We calculated surface energy, mean nearest-neighbour distance and work function for 11 films with (100) faces with r2SCAN in VASP, and the results are collected in the table below.

| crystal | crystal structure | film | surface energy (J/m²) | mean nearest-neighbour distance (Å) | work function (eV) |
|---|---|---|---|---|---|
| K2Au3(100) | Immm | 7.3 Å | 0.46 | 2.9642 | 3.18 |
| Y2Pd2Pb(100) | P4/mbm | 3.9 Å | 1.28 | 2.8490 | 3.48 |
| MgSc2Ga2(100) | P4/mbm | 10.8 Å | 1.56 | 2.7328 | 3.56 |
| Al5Ag(100) | C2/m | 21.0 Å | 0.93 | 2.8132 | 4.08 |
| Al2Ru(100) | I4/mmm | 6.2 Å | 2.68 | 2.5195 | 4.20 |
| GaSb(100) | I-4m2 | 10.9 Å | 0.32 | 2.8831 | 4.53 |
| GaRu2P(100) | P2_1 | 14.1 Å | 2.13 | 2.3281 | 4.64 |
| RhW(100) | Pmma | 13.2 Å | 2.57 | 2.6388 | 4.79 |
| Pd4S(100) | P-42_1c | 10.2 Å | 1.46 | 2.3095 | 4.80 |
| NiCu5(100) | C2/m | 6.1 Å | 1.65 | 2.4796 | 4.88 |
| PtRu(100) | Pmn2_1 | 8.2 Å | 2.63 | 2.5782 | 4.96 |

The surface energy is highest for Al2Ru(100), at 2.68 J/m², and lowest for GaSb(100), at 0.32 J/m². In most cases a larger mean nearest-neighbour distance goes along with a lower surface energy. RhW(100) and Pd4S(100) are a case where it does not hold. RhW(100) has 2.6388 Å for mean nearest-neighbour distance and Pd4S(100) has 2.3095 Å, yet the surface energy of RhW(100) is higher, at 2.57 J/m² against 1.46 J/m². The 3 crystals that contain ruthenium have a mean surface energy of 2.48 J/m², against 1.28 J/m² for the rest.